Below are the Fermi velocity, lattice parameter a and lattice parameter b of 6 crystals of space group Pmm2 that contain selenium, all calculated with LDA in the unnamed plane-wave code.

```
crystal   mean Fermi velocity (×10⁵ m/s)   a (Å)   b (Å)
Ru2AsSe                              3.3  2.9692  3.3574
CsTiSeO                              2.1  3.4781  4.1129
KTiSeS                               1.3  3.8956  4.0405
CsTiTeSe                             1.3  4.1471  4.4262
RbTiSeS                              1.3  3.9098  4.0731
CsTiSeS                              1.4  3.9164  4.0736
```

Crystals with a larger lattice parameter a mostly have a lower Fermi velocity, though not in every case. Compare CsTiSeS with KTiSeS. The lattice parameter a of CsTiSeS is larger (3.9164 Å against 3.8956 Å), and still its Fermi velocity of 1.4 ×10⁵ m/s is higher than that of KTiSeS, which is 1.3 ×10⁵ m/s. Taking the 3 crystals that contain sulfur, the mean Fermi velocity is 1.3 ×10⁵ m/s, against 2.2 ×10⁵ m/s for the rest.